# Ionisation energy and surface energy for a set of films that contain germanium

Calculations with PBEsol, carried out in the unnamed code, yielded the ionisation energy and surface energy of the 7 films that contain germanium shown in the table.

\begin{tabular}{lrrrr}
\hline
crystal & crystal structure & film & ionisation energy (eV) & surface energy (J/m²) \\
\hline
Ge4Sn2Te3Se3(010) & Cm & 18.8 Å & 4.490 & 0.33 \\
MgAg2GeTe4(100) & I-42m & 15.8 Å & 5.502 & 0.44 \\
ZrGeO4(100) & C2/m & 16.9 Å & 6.763 & 0.62 \\
GeSn3C2(11-20) & P3m1 & 7.5 Å & 4.449 & 0.88 \\
GeO2(110) & rutile & 15.7 Å & 7.809 & 1.06 \\
LiGeBO4(100) & I-4 & 9.0 Å & 7.193 & 1.51 \\
TiPtGe(110) & half-Heusler & 10.5 Å & 4.338 & 2.16 \\
\hline
\end{tabular}

No clear relation between the surface energy and the ionisation energy is apparent in this table.